# Mean nearest-neighbour distance and surface energy of films with (11-20) faces that contain germanium

We start from a table of 18 films with (11-20) faces that contain germanium. The columns give the mean nearest-neighbour distance and surface energy, which were obtained from SevenNet-0 calculations run in SevenNet.

```
crystal,crystal structure,film,mean nearest-neighbour distance (Å),surface energy (J/m²)
YAuGe(11-20),P6_3mc,4.5 Å,2.80,1.1
CsGeBr3(11-20),R3m,12.0 Å,2.79,0.0
GeTe(11-20),R3m,10.6 Å,2.75,0.3
CaGe2(11-20),R-3m,4.0 Å,2.69,0.6
ScAuGe(11-20),P6_3mc,6.5 Å,2.66,0.9
Hf2NiPtGe2(11-20),R3m,4.2 Å,2.51,1.6
MnCoGe(11-20),P6_3/mmc,8.2 Å,2.43,1.5
ZnGeAsP(11-20),R3m,8.0 Å,2.40,0.4
CoNiSi3Ge(11-20),R3m,7.6 Å,2.31,1.0
Si3Ge2C(11-20),P3m1,7.3 Å,2.15,0.5
SnGeSiC(11-20),R3m,5.6 Å,2.07,0.7
Si4Ge2SnC3(11-20),R3m,7.0 Å,2.06,0.7
Si2GeC(11-20),P3m1,5.1 Å,1.98,0.6
Si3GeSnC3(11-20),R3m,8.4 Å,1.96,0.7
Si2GeSnC2(11-20),P3m1,3.5 Å,1.96,0.8
ZrGe2O6(11-20),P-31m,9.8 Å,1.90,1.0
MgGeN2(11-20),P3m1,9.6 Å,1.87,1.0
GeC5(11-20),P3m1,8.3 Å,1.59,-0.9
```

If we sort by mean nearest-neighbour distance, YAuGe(11-20) comes out on top with 2.80 Å and GeC5(11-20) ends up last with 1.59 Å. Plotting surface energy against mean nearest-neighbour distance for this table would show a scatter without a clear trend. The mean nearest-neighbour distance alone does not settle the surface energy. For MnCoGe(11-20) and ZnGeAsP(11-20), the mean nearest-neighbour distance is 2.43 Å and 2.40 Å, nearly equal, but the surface energy is 1.5 J/m² and 0.4 J/m².